# Formation energy, density and volume per atom of crystals with the Heusler structure that contain antimony

We calculated the formation energy, density and volume per atom of 6 crystals with the Heusler structure that contain antimony with AM05, using VASP, and collected the results in the table below.

```
crystal  formation energy (eV/atom)  density (g/cm³)  volume per atom (Å³)
KAg2Sb                         0.07              6.8                22.825
VNi2Sb                        -0.10              9.0                13.313
MnNi2Sb                       -0.14              9.2                13.242
KLi2Sb                        -0.47              3.2                22.979
Ni2CuSb                       -0.16              9.8                12.795
KNa2Sb                        -0.39              3.0                29.073
```

Here the volume per atom and the density put the crystals in opposite orders, entry for entry.